Calculated data: outward shift of the neighbours and maximum shift of a host atom of 8 tin vacancies in crystals that contain sulfur. Method: PET-OMat-S. Program: UPET.

| crystal | crystal structure | defect | mean outward shift of neighbours (Å) | max. shift of a host atom (Å) |
|---|---|---|---|---|
| Sr2SnS4 | Ama2 | Sn vacancy, cell of 27 atoms | −0.62 | 2.677 |
| HfSn2Se2S4 | – | Sn vacancy (next to 3 S and 3 Se), sheet, cell of 26 atoms | −0.39 | 2.339 |
| Sn3Se2S4 | – | Sn vacancy (next to 3 S and 3 Se), sheet, cell of 26 atoms | −0.37 | 2.285 |
| TiSn3S8 | R-3m | Sn vacancy, cell of 23 atoms | −0.17 | 0.869 |
| Cu2ZnSnS4 | I-4 | Sn vacancy, cell of 31 atoms | −0.04 | 0.141 |
| Sn2SeS | R-3m | Sn vacancy (next to 6 Se), cell of 31 atoms | 0.06 | 0.107 |
| Sn3Te2S | P-3m1 | Sn vacancy (next to 3 S and 3 Te), cell of 23 atoms | 0.17 | 0.332 |
| Sn3TeSeS | P3m1 | Sn vacancy (next to 3 S and 3 Se), cell of 23 atoms | 0.20 | 0.319 |

- The Sn vacancy in Sn3TeSeS has the largest outward shift of the neighbours in the table, 0.20 Å. The Sn vacancy in Sr2SnS4 has the smallest outward shift of the neighbours, −0.62 Å.
- Maximum shift of a host atom and outward shift of the neighbours tend to move in opposite directions. Where the maximum shift of a host atom is larger, the outward shift of the neighbours is mostly smaller.
- An example that breaks the trend is the Sn vacancy in Sn3Te2S, whose maximum shift of a host atom of 0.332 Å is larger than the 0.141 Å of the Sn vacancy in Cu2ZnSnS4, but whose outward shift of the neighbours of 0.17 Å is larger than the −0.04 Å of the Sn vacancy in Cu2ZnSnS4.